### Table of longitudinal speed of sound, maximum zone-centre phonon frequency without LO shift and basal-plane lattice thermal conductivity at 300 K, crystals of space group I-4

The table lists 8 crystals of space group I-4 with their longitudinal speed of sound, maximum zone-centre phonon frequency without LO shift and basal-plane lattice thermal conductivity at 300 K, calculated with PBEsol in the unnamed plane-wave code.

| crystal | longitudinal speed of sound (km/s) | max. phonon at Γ, no LO shift (cm⁻¹) | basal-plane lattice thermal conductivity at 300 K (W/(m K)) |
|---|---|---|---|
| GaCuHg2Se4 | 3.5 | 238.20 | 1.6 |
| ZnAg2GeTe4 | 3.5 | 211.86 | 2.1 |
| Tl2CuAgTe4 | 3.0 | 174.69 | 2.8 |
| HfGe2SnO8 | 6.4 | 766.15 | 7.3 |
| ZnCu2GeSe4 | 4.4 | 252.18 | 7.4 |
| Zn2GeSnAs4 | 4.5 | 254.70 | 14.1 |
| Al4GaP5 | 7.4 | 435.77 | 36.0 |
| Al4GaAs5 | 5.6 | 352.89 | 39.1 |

HfGe2SnO8 has the highest maximum zone-centre phonon frequency without LO shift (766.15 cm⁻¹) and Tl2CuAgTe4 the lowest maximum zone-centre phonon frequency without LO shift (174.69 cm⁻¹). Where the maximum zone-centre phonon frequency without LO shift is higher, the longitudinal speed of sound is mostly higher too. An exception is HfGe2SnO8: its maximum zone-centre phonon frequency without LO shift is higher than that of Al4GaP5 (766.15 cm⁻¹ against 435.77 cm⁻¹), yet its longitudinal speed of sound is lower (6.4 km/s against 7.4 km/s). Split by whether they contain copper, the crystals give mean maximum zone-centre phonon frequencies without LO shift of 221.69 cm⁻¹ (3 crystals) and 404.27 cm⁻¹ (the rest).